Each row gives the calculated electron affinity and surface energy for one of 9 films with (001) faces that contain tellurium. The calculations used PBEsol, run in GPAW 26.7.0.

```
crystal        crystal structure    film  electron affinity (eV)  surface energy (J/m²)
RbAuTe(001)                 Pmma   7.2 Å                   2.478                  0.098
SnTe(001)              rock salt   9.4 Å                   3.926                  0.280
GeTe(001)                 P4/nmm   4.4 Å                   4.028                  0.275
PbTe(001)              rock salt   6.4 Å                   3.311                  0.191
Pb3Te2Se(001)               Immm  20.1 Å                   4.488                  0.407
Cs2Te(001)                  Pnma  11.4 Å                   1.293                  0.169
PdTe2(001)                  Pa-3   6.6 Å                   4.711                  0.349
KNaTe(001)                  Pnma  18.5 Å                   1.698                  0.304
PdPtTe4(001)              P2_1/c   6.6 Å                   4.632                  0.347
```

The electron affinity ranges from 1.293 eV for Cs2Te(001) to 4.711 eV for PdTe2(001). Crystals with a larger electron affinity tend to have a higher surface energy as well. Compare GeTe(001) and KNaTe(001). The electron affinity is larger for GeTe(001) (4.028 eV) than for KNaTe(001) (1.698 eV), while the surface energy is lower for GeTe(001) (0.275 J/m²) than for KNaTe(001) (0.304 J/m²).